The table below lists the density of states near the Fermi level, net spin moment per atom and degree of spin polarisation near the Fermi level of 10 crystals that contain tin, all calculated with PBE in GPAW. Geometry: relaxed with PBEsol prior to the calculations recorded here.

```
crystal             DOS within 0.2 eV of the Fermi level (states/eV per atom)  net moment per atom (μB)  degree of spin polarisation (%)
MnCu2SnS4 (I-42m)                                                         0.1                     0.603                            20.78
GaFe6Sn (P4/mmm)                                                          0.5                     1.671                            64.06
MnSn2 (I4/mcm)                                                            0.6                     0.659                            34.11
Mn6ZnSnC2 (P4/mmm)                                                        0.8                     0.817                            37.89
Cr3Fe3Sn2 (Amm2)                                                          0.8                     0.860                            13.97
Fe3RuSn4 (R3)                                                             0.9                     0.580                            66.63
ZnCr4SnC2 (P-6m2)                                                         1.0                     0.136                             3.12
TiSn (P6_3mc)                                                             1.0                     0.417                             0.05
Co3Au3Sn2 (P-6m2)                                                         1.1                     0.413                            59.23
CeAlSn (I4_1md)                                                           2.6                     0.337                            83.42
```

Crystals with a larger net spin moment per atom mostly had a lower density of states near the Fermi level. Cr3Fe3Sn2 and MnCu2SnS4 were one exception. Although Cr3Fe3Sn2 had the larger net spin moment per atom (0.860 μB, against 0.603 μB for MnCu2SnS4), its density of states near the Fermi level of 0.8 states/eV per atom was higher than the 0.1 states/eV per atom of MnCu2SnS4. CeAlSn came out with the highest density of states near the Fermi level (2.6 states/eV per atom), while MnCu2SnS4 had the lowest density of states near the Fermi level (0.1 states/eV per atom). Calculations like these do not tell whether a crystal can be made. Some of the crystals listed exist only on paper.